**Calculated electron affinity and band gap of films with (010) faces**

For 13 films with (010) faces, the table lists the electron affinity and band gap as computed with PBE. I ran all calculations in GPAW.

| crystal | crystal structure | film | electron affinity (eV) | band gap (eV) |
|---|---|---|---|---|
| Y2Cl3(010) | C2/m | 3.8 Å | 2.85 | 0.17 |
| Zn2BeTeS2(010) | Imm2 | 7.8 Å | 3.33 | 1.54 |
| ZnAs(010) | Pbca | 3.7 Å | 3.61 | 1.14 |
| ZrGeO4(010) | P2_1/m | 3.7 Å | 3.85 | 3.79 |
| AlGaIn2As4(010) | Cm | 8.4 Å | 3.96 | 1.09 |
| MgMnS2(010) | Cm | 3.6 Å | 3.99 | 0.42 |
| GeSn2Te2Se(010) | P2_1/m | 8.7 Å | 3.99 | 0.59 |
| NbAlO4(010) | Cmmm | 6.6 Å | 4.18 | 2.88 |
| Al2AsP(010) | Cm | 7.9 Å | 4.28 | 1.28 |
| Ga2Te3(010) | Cc | 19.3 Å | 4.29 | 0.61 |
| AlIn4SbP4(010) | Cm | 6.3 Å | 4.54 | 0.63 |
| Zn2CdO3(010) | Imm2 | 5.1 Å | 4.84 | 1.27 |
| GeSnO4(010) | Pmn2_1 | 9.3 Å | 6.59 | 1.47 |

The band gap does not follow the electron affinity in any clear way here.